The table lists ionisation energy, band gap and electron affinity for 7 films with (10-10) faces, calculated with r2SCAN in GPAW.

| crystal | crystal structure | film | ionisation energy (eV) | band gap (eV) | electron affinity (eV) |
|---|---|---|---|---|---|
| InN(10-10) | wurtzite | 12.2 Å | 5.2 | 0.3 | 4.861 |
| GaSb(10-10) | wurtzite | 15.2 Å | 4.7 | 0.7 | 3.987 |
| SiGe(10-10) | wurtzite | 16.9 Å, H-capped | 4.4 | 0.8 | 3.543 |
| Ge(10-10) | P6_3/mmc | 10.4 Å, H-capped | 4.5 | 1.0 | 3.496 |
| ZnSe(10-10) | wurtzite | 6.9 Å | 5.9 | 2.4 | 3.540 |
| SiC(10-10) | P6_3mc | 8.0 Å, H-capped | 5.2 | 3.2 | 2.029 |
| AlN(10-10) | wurtzite | 13.5 Å | 5.8 | 3.3 | 2.549 |

The data show a tendency for band gap to decrease as electron affinity increases: entries with a larger electron affinity mostly have a smaller band gap. ZnSe(10-10) and Ge(10-10) do not follow this tendency. ZnSe(10-10) has the larger electron affinity (3.540 eV against 3.496 eV), but its band gap is larger (2.4 eV against 1.0 eV).